This table holds calculated entropy at 298 K, density, elastic constant C13 and shear modulus for 7 crystals of three elements, obtained with PET-OMAD-S in UPET.

```
crystal,structure,entropy at 298 K (J/(K·mol of atoms)),density (g/cm³),C13 (GPa),shear modulus (GPa)
MgZn2S3,P3m1,29,3.429,42.26,26
SrZn2As2,P-3m1,38,5.602,32.67,35
CaZn2As2,P-3m1,36,5.232,33.17,35
ScInN2,R3m,20,5.261,89.91,45
Co3PtSi4,R3,24,8.787,161.58,83
InB3P4,I-42m,16,3.935,87.90,84
ZrHfN2,P4/mmm,21,10.686,101.66,146
```

Where the shear modulus was higher, the entropy at 298 K was usually lower. SrZn2As2 and MgZn2S3 went against this. SrZn2As2 had the higher shear modulus, 35 GPa against 26 GPa, but its entropy at 298 K, 38 J/(K·mol of atoms), was higher than the 29 J/(K·mol of atoms) of MgZn2S3. Taken as a group, the 3 crystals that contain zinc averaged 34 J/(K·mol of atoms) in entropy at 298 K, the remaining ones 20 J/(K·mol of atoms). SrZn2As2 had the highest entropy at 298 K, 38 J/(K·mol of atoms), and InB3P4 the lowest, 16 J/(K·mol of atoms).